Computed lattice parameter a and maximum zone-centre phonon frequency without LO shift of crystals of space group P-6m2

We compute the lattice parameter a and maximum zone-centre phonon frequency without LO shift of 8 crystals of space group P-6m2 with PBE+D3(BJ), using VASP, and collect the results in the table.

```
crystal	a (Å)	max. phonon at Γ, no LO shift (cm⁻¹)
B4PN3	2.7217	1659.4
GeSiC2	3.1611	920.5
GaBPN	3.1990	965.0
ZrWS4	3.3316	406.6
MoSnS4	3.3670	426.0
NbSnS4	3.4415	366.6
NbTeSe	3.4952	290.6
MoSnSe4	3.5112	314.8
```

The table places B4PN3 at the top in maximum zone-centre phonon frequency without LO shift, with 1659.4 cm⁻¹, and NbTeSe at the bottom, with 290.6 cm⁻¹. A higher maximum zone-centre phonon frequency without LO shift tends to go with a smaller lattice parameter a in this set. One exception involves GaBPN and GeSiC2. The maximum zone-centre phonon frequency without LO shift of GaBPN is higher (965.0 cm⁻¹ against 920.5 cm⁻¹), but its lattice parameter a is larger (3.1990 Å against 3.1611 Å).